**A table of work function and density of states near the Fermi level for sheets that contain tungsten**

This table lists the work function and density of states near the Fermi level of 6 sheets that contain tungsten. The values were calculated with optB88-vdW in CP2K 2026.2. Before these calculations, all structures were relaxed with PBE+D3(BJ).

```
crystal          form  work function (eV)  DOS within 0.2 eV of the Fermi level (states/eV per atom)
Ta2WS6       2 layers               6.188                                                        0.5
VWS4         4 layers               6.131                                                        0.5
TaWS4        4 layers               6.098                                                        0.4
WMoTe4       2 layers               4.484                                                        0.2
ReWSe4       2 layers               4.265                                                        0.4
WTe2     single layer               3.819                                                        0.2
```

Among these crystals, the work function is largest for Ta2WS6, with 6.188 eV. It is smallest for WTe2, with 3.819 eV. When the density of states near the Fermi level is higher, the work function is usually larger too. One exception can be seen when ReWSe4 is compared with WMoTe4. ReWSe4 has the higher density of states near the Fermi level, 0.4 states/eV per atom against 0.2 states/eV per atom. But its work function is smaller, 4.265 eV against 4.484 eV. Of the crystals in the table, 3 contain sulfur. Their mean work function is 6.139 eV. The mean work function of all others is 4.189 eV.